This table gives the volume per atom and lattice parameter c of 7 crystals of space group Cmc2_1 that contain phosphorus. The values come from PBE calculations run in GPAW 26.7.0.

| crystal | volume per atom (Å³) | c (Å) |
|---|---|---|
| Al3PN2 | 13.31 | 5.384 |
| WP2 | 14.93 | 5.009 |
| Si2P2O | 19.02 | 5.912 |
| Al3AsP2 | 21.76 | 6.471 |
| Ga3AsP2 | 22.14 | 6.519 |
| Al2InP3 | 22.52 | 6.546 |
| Al3As2P | 22.65 | 6.559 |

The volume per atom ranges from 13.31 Å³ for Al3PN2 to 22.65 Å³ for Al3As2P. A larger lattice parameter c tends to go with a larger volume per atom. The rule does not hold for every pair. Al3PN2 and WP2 go against this tendency. Al3PN2 has the larger lattice parameter c of the two (5.384 Å against 5.009 Å). Yet its volume per atom is smaller (13.31 Å³ against 14.93 Å³). The mean volume per atom is 22.18 Å³ for the 3 crystals that contain arsenic. It is 17.45 Å³ for the remaining crystals.